Calculated band gap and surface energy for films that contain potassium

The band gap and surface energy given below for 12 films that contain potassium come from calculations with PBEsol in VASP 6.6.1.

```
crystal,crystal structure,film,band gap (eV),surface energy (J/m²)
KCo2SbAs(100),I4mm,7.6 Å,0.000,1.0
KMgAs(11-20),P6_3mc,4.5 Å,1.028,0.4
K2HgO2(100),I4/mmm,7.8 Å,1.395,0.4
KTiSe2(11-20),R3m,5.6 Å,0.000,0.4
KTiPBr(11-20),R3m,3.8 Å,0.268,0.3
K3Na2Cl5(100),Immm,6.2 Å,4.002,0.3
KTlO(010),C2/m,7.2 Å,1.431,0.3
K4NiPtH4(110),P4/mmm,5.7 Å,0.389,0.2
K2HBrO(100),P2_1/m,19.0 Å,3.398,0.2
KTlCl2(10-10),P-3m1,11.2 Å,3.602,0.2
RbKIBr(110),P4/mmm,3.5 Å,4.076,0.1
K2PtCl6(110),Fm-3m,10.3 Å,1.772,0.1
```

For the 3 crystals that contain chlorine, the mean band gap comes to 3.125 eV, and for the rest it comes to 1.332 eV. As a rule, though not in every case, the crystals with a higher surface energy are those with a smaller band gap. K2HgO2(100) and KTiPBr(11-20) go against this tendency: with a surface energy of 0.4 J/m², K2HgO2(100) exceeds KTiPBr(11-20) (0.3 J/m²) in this respect, yet its band gap, 1.395 eV, is larger than that of KTiPBr(11-20), 0.268 eV.